Calculated maximum gap near the Fermi level, distance to the site's neighbours, substitution energy and change in volume per atom of germanium-doped crystals

Calculated maximum gap near the Fermi level, distance to the site's neighbours, substitution energy and change in volume per atom are given below for 11 germanium-doped crystals. All values were obtained with PBEsol using VASP 6.6.1.

```
crystal    crystal structure                                                                defect  max. gap near the Fermi level (eV)  mean distance to neighbours (Å)  substitution energy (eV)  change in volume (%)
ScGaBi2O6                 R3                                            Ge-doped, cell of 40 atoms                                 1.9                             2.25                       1.2                −0.344
TiO2                   Fd-3m                                            Ge-doped, cell of 24 atoms                                 3.4                             1.74                       4.1                −1.658
SiO2                  P6_322                                            Ge-doped, cell of 36 atoms                                 5.1                             1.73                       3.8                 0.472
GaAl3N4                 P3m1                                            Ge-doped, cell of 32 atoms                                 3.0                             1.95                       2.7                 1.072
AlGa3P4                P-42m   Ge-doped, +2.4% biaxial strain in the (001) plane, cell of 32 atoms                                 1.0                             2.42                       1.7                 0.444
AlGaCu2O4              P-3m1  Ge-doped, −1.2% biaxial strain in the (0001) plane, cell of 32 atoms                                 0.8                             1.96                       5.4                 1.220
Al2SiO5                 Pnnm                                            Ge-doped, cell of 32 atoms                                 2.7                             2.08                       5.6                 2.571
Al2InAs3                C222                                            Ge-doped, cell of 24 atoms                                 0.8                             2.50                       1.5                 0.338
Al4GaP5                  I-4                                            Ge-doped, cell of 30 atoms                                 1.2                             2.44                       2.4                 1.032
Al3B5N8                   Cm                                            Ge-doped, cell of 32 atoms                                 1.7                             1.88                       4.0                 0.530
Zr3Si3N8                  R3                                            Ge-doped, cell of 28 atoms                                 0.5                             2.38                       6.4                 4.970
```

The change in volume per atom is largest for Ge-doped Zr3Si3N8, at 4.970 %, and smallest for Ge-doped TiO2, at −1.658 %. On the whole, the substitution energy tends to be higher where the change in volume per atom is larger.

Ge-doped Al4GaP5 does not follow this pattern: its change in volume per atom is larger than that of Ge-doped TiO2 (1.032 % against −1.658 %), yet its substitution energy is lower (2.4 eV against 4.1 eV). Another exception is Ge-doped GaAl3N4, whose change in volume per atom of 1.072 % is larger than the 0.530 % of Ge-doped Al3B5N8, while its substitution energy of 2.7 eV is nonetheless lower than that of Ge-doped Al3B5N8, which is 4.0 eV. Crystals that contain silicon, of which there are 3, have a mean change in volume per atom of 2.671 %. The rest average 0.329 %.